We consider 19 films that contain phosphorus. For each of them, band gap and electron affinity were calculated with PBE, using VASP. The crystal structures were relaxed beforehand with PBEsol.

```
crystal             crystal structure    film  band gap (eV)  electron affinity (eV)
GaP(110)                  zinc blende  13.5 Å            0.9                     4.3
InP(110)                  zinc blende   4.2 Å            1.8                     3.6
Al6SbAs2P3(100)                    C2  12.0 Å            0.9                     4.4
Cd2P3I(001)                      C2/c   7.4 Å            0.3                     4.5
B4PN3(010)                         Cm   6.8 Å            2.1                     3.5
Sr2PH(11-20)                     P3m1   4.4 Å            1.4                     1.7
AlInP2(11-20)                    P3m1   4.0 Å            2.1                     3.7
AlGa2In3As3P3(010)                 Cm  18.3 Å            0.8                     4.0
AlBP2(11-20)                     P3m1  10.5 Å            0.7                     4.1
AlIn2P3(11-20)                   P3m1   8.1 Å            1.4                     4.0
Cd2PI(11-20)                      R3m   6.5 Å            1.6                     3.7
ScPO4(110)                   I4_1/amd   7.0 Å            4.2                     3.6
Al2InAsP2(11-20)                 P3m1   8.0 Å            1.3                     4.1
Bi4PClO4(010)                    C2/m   7.7 Å            1.0                     3.4
MgZnPI(11-20)                    P3m1   6.4 Å            1.7                     3.5
RuP4(001)                         P-1  11.6 Å            0.2                     4.7
Al2GaP3(11-20)                   P3m1   5.8 Å            0.5                     5.1
AlGa4As3P2(100)                 I-4m2   5.9 Å            0.2                     4.9
GaInP2(110)                     I-42d   6.0 Å            0.6                     4.7
```

- A tendency appears when we sort by the electron affinity. As the electron affinity becomes larger, the band gap mostly becomes smaller.
- An example against the trend is AlInP2(11-20) compared with Bi4PClO4(010). With 3.7 eV against 3.4 eV, AlInP2(11-20) has the larger electron affinity. Its band gap, however, is larger: 2.1 eV against 1.0 eV.
- Some crystals here contain gallium, namely 5 of them. Their electron affinity averages 4.6 eV. The rest average 3.8 eV.